**Point defects in crystals that contain oxygen, calculated distance to the site's neighbours and change in volume per atom**

This table holds calculated distance to the site's neighbours and change in volume per atom for 14 point defects in crystals that contain oxygen. The method is SevenNet-0, and the program is SevenNet.

```
crystal   crystal structure                      defect  mean distance to neighbours (Å)  change in volume (%)
V2ZnO6                   C2  Ti-doped, cell of 36 atoms                             1.78                -1.496
Ta2O5                  Pmmn                       25% V                             1.95                -2.882
Nb2Cu3O8                P-1   W-doped, cell of 26 atoms                             1.97                -0.745
Mg2ZnO3               P-3m1                     4.17% N                             2.05                 0.508
NbO                   Pm-3m   B-doped, cell of 24 atoms                             2.16                 1.303
MgSb2O6            P4_2/mnm   F-doped, cell of 36 atoms                             2.18                 1.659
Zr3HfO8               I-42m   F-doped, cell of 24 atoms                             2.26                 1.429
ZnO               rock salt  Ag-doped, cell of 32 atoms                             2.31                 1.545
TiO2                 I4/mmm                    12.5% Cl                             2.43                11.243
BaZrO3     cubic perovskite  Br-doped, cell of 40 atoms                             2.51                 3.439
Sc2O3                  R-3c  As-doped, cell of 40 atoms                             2.52                 3.371
InCu3O2                R-3m  Hg-doped, cell of 24 atoms                             2.55                 0.676
KNbO3                  P4mm  Cl-doped, cell of 40 atoms                             2.56                 6.738
LiNbO3                  R-3   P-doped, cell of 40 atoms                             2.59                 5.322
```

Of all entries, P-doped LiNbO3 has the largest distance to the site's neighbours (2.59 Å) and Ti-doped V2ZnO6 the smallest (1.78 Å). As change in volume per atom rises, distance to the site's neighbours mostly rises too. Against this tendency, the change in volume per atom of F-doped MgSb2O6 exceeds that of Hg-doped InCu3O2 (1.659 % against 0.676 %), while its distance to the site's neighbours is smaller: 2.18 Å against 2.55 Å. Mean distance to the site's neighbours: 2.05 Å for the 3 crystals that contain zinc, 2.33 Å for the rest.